The table lists distance to the site's neighbours and change in volume per atom for 16 point defects in crystals that contain aluminium, calculated with CHGNet 0.3.0+D3(BJ) in the chgnet package.

| crystal | crystal structure | defect | mean distance to neighbours (Å) | change in volume (%) |
|---|---|---|---|---|
| Al3GaSb4 | R3m | 16.7% Zn | 2.62 | -0.719 |
| AlCuSeS | Cm | 25% Cl, −2.25% biaxial strain in the (11-20) plane | 2.56 | 1.871 |
| Sc2Al2InN5 | C2/m | S-doped, cell of 30 atoms | 2.46 | 4.930 |
| Al2Ga4As3P3 | Cm | Si-doped, cell of 36 atoms | 2.41 | 0.454 |
| Al2GaAs3 | I-4m2 | 16.7% S | 2.39 | -1.989 |
| Al2SeS | P-6m2 | As-doped, cell of 32 atoms | 2.38 | 1.382 |
| Al5GaSb2P4 | Cm | S-doped, cell of 24 atoms | 2.36 | -0.633 |
| Sc2AlGaO6 | R3 | Ce-doped, cell of 40 atoms | 2.29 | 2.054 |
| Al3GaO6 | R3 | Cd-doped, cell of 40 atoms | 2.23 | 2.608 |
| ScAl2InO6 | R3 | Zn-doped, cell of 40 atoms | 2.15 | -0.034 |
| Al5BN6 | R3 | In-doped, cell of 48 atoms | 2.12 | 1.872 |
| LuYAl2O6 | Imm2 | Hf-doped, cell of 40 atoms | 2.10 | 0.544 |
| Al7InN8 | P3m1 | 12.5% C | 1.95 | 1.683 |
| CsAlO2 | Fd-3m | Zn-doped, cell of 32 atoms | 1.91 | 2.892 |
| AlInO3 | R3m | 4.76% N | 1.90 | 0.297 |
| ZnAlGaO4 | R3m | 6.25% N | 1.84 | 1.189 |

Here distance to the site's neighbours says little about change in volume per atom. The largest change in volume per atom belongs to S-doped Sc2Al2InN5 (4.930 %), the smallest to Al2GaAs3 with 16.7% S (-1.989 %). Mean change in volume per atom: 2.828 % for the 3 crystals that contain nitrogen, 0.763 % for the rest.